## Status of the substitution energy, distance to the site's neighbours and change in volume per atom calculations for potassium-doped crystals

This report covers 7 potassium-doped crystals. For each of them I calculated the substitution energy, distance to the site's neighbours and change in volume per atom with SevenNet-l3i5 in SevenNet 0.13.0, and the table gives the values.

```
crystal    crystal structure                                                              defect  substitution energy (eV)  mean distance to neighbours (Å)  change in volume (%)
BaH2                fluorite                                           K-doped, cell of 48 atoms                       1.7                            2.946                   2.2
SrGa2                 P6/mmm                                           K-doped, cell of 24 atoms                       1.3                            3.535                   1.1
Ca2Ge                 I4/mmm  K-doped, +1.5% biaxial strain in the (001) plane, cell of 24 atoms                       1.3                            3.278                   0.7
Rb                       bcc                                           K-doped, cell of 32 atoms                       0.0                            4.965                   0.4
Ba2TiNbO6             P4/mmm                                           K-doped, cell of 30 atoms                       1.4                            2.918                   0.0
BaTiO3                   R3m   K-doped, −1% biaxial strain in the (0001) plane, cell of 35 atoms                       3.8                            2.885                  −0.3
Cs2BaHfS4              P-3m1                                           K-doped, cell of 32 atoms                       2.9                            3.215                  −0.8
```

I find the highest substitution energy for K-doped BaTiO3, at 3.8 eV, and the lowest substitution energy for K-doped Rb, at 0.0 eV. On the whole, a smaller distance to the site's neighbours is mostly found in the crystals whose substitution energy is higher. The trend fails for K-doped Cs2BaHfS4 and K-doped Ba2TiNbO6. K-doped Cs2BaHfS4 leads in substitution energy, 2.9 eV to 1.4 eV, and yet its distance to the site's neighbours of 3.215 Å is larger than the 2.918 Å of K-doped Ba2TiNbO6. For the 4 entries that contain barium, I get a mean substitution energy of 2.4 eV. The other crystals give a mean of 0.9 eV.

The defects are neutral, and their energies are for atoms exchanged with the pure elements.